The table lists the minimum direct gap and maximum zone-centre phonon frequency without LO shift of 12 crystals of space group P3m1, all calculated with r2SCAN in the unnamed plane-wave code.

```
crystal       minimum direct gap (eV)  max. phonon at Γ, no LO shift (cm⁻¹)
Ga3AlAs4                        1.097                                   372
ZnCd3Se4                        1.138                                   221
GaInB2N4                        1.321                                  1243
Zn3Hg3Se2S4                     0.634                                   326
ZnCd5Se6                        1.063                                   224
MgZnTe2                         1.827                                   262
AlGa2In3N6                      0.544                                   767
Zn2Cd2TeSe2S                    0.275                                   307
ZnGeO2                          0.454                                   573
Zn2Pb2TeSe2S                    1.481                                   286
Cd4TeSe2S                       0.482                                   272
Zn5CdSe2S4                      1.916                                   340
```

Between maximum zone-centre phonon frequency without LO shift and minimum direct gap the table reveals no consistent trend.